Calculated density and mean nearest-neighbour distance of crystals that contain zinc

Calculated with PET-OMAD-S+D3(BJ) in UPET 0.3.1, the density and mean nearest-neighbour distance of 8 crystals that contain zinc are collected in the table below. From the formula alone follows the mean atomic mass, which is therefore not a calculated quantity.

```json
[
  {"crystal": "Zn6SeS5", "structure": "P-4m2", "mean atomic mass (u)": 53, "density (g/cm³)": 4.564, "mean nearest-neighbour distance (Å)": 2.31},
  {"crystal": "LiZnAs", "structure": "half-Heusler", "mean atomic mass (u)": 49, "density (g/cm³)": 5.055, "mean nearest-neighbour distance (Å)": 2.50},
  {"crystal": "ZnSe", "structure": "NiAs type", "mean atomic mass (u)": 72, "density (g/cm³)": 6.728, "mean nearest-neighbour distance (Å)": 2.61},
  {"crystal": "Zn2TeS", "structure": "P-4m2", "mean atomic mass (u)": 73, "density (g/cm³)": 5.335, "mean nearest-neighbour distance (Å)": 2.40},
  {"crystal": "Zn5Te2Se2S", "structure": "R3m", "mean atomic mass (u)": 77, "density (g/cm³)": 5.548, "mean nearest-neighbour distance (Å)": 2.42},
  {"crystal": "Zn5TeS4", "structure": "R3m", "mean atomic mass (u)": 58, "density (g/cm³)": 4.791, "mean nearest-neighbour distance (Å)": 2.32},
  {"crystal": "ZnIn2SnSb4", "structure": "I-42m", "mean atomic mass (u)": 113, "density (g/cm³)": 5.927, "mean nearest-neighbour distance (Å)": 2.67},
  {"crystal": "Zn3Al2N4", "structure": "C2/c", "mean atomic mass (u)": 34, "density (g/cm³)": 4.182, "mean nearest-neighbour distance (Å)": 1.85}
]
```

Of all entries, ZnIn2SnSb4 shows the largest mean nearest-neighbour distance and Zn3Al2N4 the smallest, with 2.67 Å and 1.85 Å respectively. Where the mean nearest-neighbour distance is larger, the density is usually higher too. The tendency does not hold for LiZnAs and Zn2TeS. Of the two, LiZnAs has the larger mean nearest-neighbour distance (2.50 Å against 2.40 Å), while its density is lower: 5.055 g/cm³ against 5.335 g/cm³.